Below are the mean nearest-neighbour distance and surface energy for 13 films with (11-20) faces that contain oxygen. All values come from PET-MAD-S 1.6 calculations that I ran in UPET.

```json
[
  {"crystal": "AlCoO3(11-20)", "crystal structure": "R-3", "film": "4.8 Å", "mean nearest-neighbour distance (Å)": 1.808, "surface energy (J/m²)": 2.243},
  {"crystal": "CoPtO2(11-20)", "crystal structure": "R-3m", "film": "4.2 Å", "mean nearest-neighbour distance (Å)": 1.877, "surface energy (J/m²)": 2.191},
  {"crystal": "AlGaO3(11-20)", "crystal structure": "R-3", "film": "9.8 Å", "mean nearest-neighbour distance (Å)": 1.847, "surface energy (J/m²)": 1.921},
  {"crystal": "CoAgO2(11-20)", "crystal structure": "R-3m", "film": "4.3 Å", "mean nearest-neighbour distance (Å)": 1.898, "surface energy (J/m²)": 1.789},
  {"crystal": "Al3GaO6(11-20)", "crystal structure": "R-3", "film": "9.8 Å", "mean nearest-neighbour distance (Å)": 1.796, "surface energy (J/m²)": 1.667},
  {"crystal": "LaAlO3(11-20)", "crystal structure": "R-3c", "film": "10.8 Å", "mean nearest-neighbour distance (Å)": 1.970, "surface energy (J/m²)": 1.613},
  {"crystal": "AlInO3(11-20)", "crystal structure": "R3c", "film": "5.2 Å", "mean nearest-neighbour distance (Å)": 1.907, "surface energy (J/m²)": 1.401},
  {"crystal": "MgZnO2(11-20)", "crystal structure": "P3m1", "film": "4.9 Å", "mean nearest-neighbour distance (Å)": 1.902, "surface energy (J/m²)": 1.392},
  {"crystal": "MgAlGaO4(11-20)", "crystal structure": "R3m", "film": "7.9 Å", "mean nearest-neighbour distance (Å)": 1.889, "surface energy (J/m²)": 1.132},
  {"crystal": "LiBiO3(11-20)", "crystal structure": "R-3c", "film": "5.5 Å", "mean nearest-neighbour distance (Å)": 1.975, "surface energy (J/m²)": 1.115},
  {"crystal": "MoGeO2(11-20)", "crystal structure": "R-3m", "film": "5.6 Å", "mean nearest-neighbour distance (Å)": 2.029, "surface energy (J/m²)": 1.016},
  {"crystal": "NaNbO3(11-20)", "crystal structure": "R3c", "film": "5.5 Å", "mean nearest-neighbour distance (Å)": 1.970, "surface energy (J/m²)": 0.852},
  {"crystal": "YBiO3(11-20)", "crystal structure": "P3m1", "film": "5.6 Å", "mean nearest-neighbour distance (Å)": 2.140, "surface energy (J/m²)": 0.792}
]
```

Of all entries, YBiO3(11-20) shows the largest mean nearest-neighbour distance (2.140 Å), while Al3GaO6(11-20) shows the smallest mean nearest-neighbour distance (1.796 Å). Sorting the table by mean nearest-neighbour distance puts most crystals in roughly the reverse order by surface energy, so a larger mean nearest-neighbour distance usually means a lower surface energy.

I find that CoPtO2(11-20) and Al3GaO6(11-20) break the tendency. CoPtO2(11-20) has the larger mean nearest-neighbour distance (1.877 Å to 1.796 Å), while its surface energy, 2.191 J/m², is higher than that of Al3GaO6(11-20), 1.667 J/m². CoPtO2(11-20) and MgAlGaO4(11-20) differ little in mean nearest-neighbour distance (1.877 Å versus 1.889 Å) and clearly in surface energy (2.191 J/m² versus 1.132 J/m²).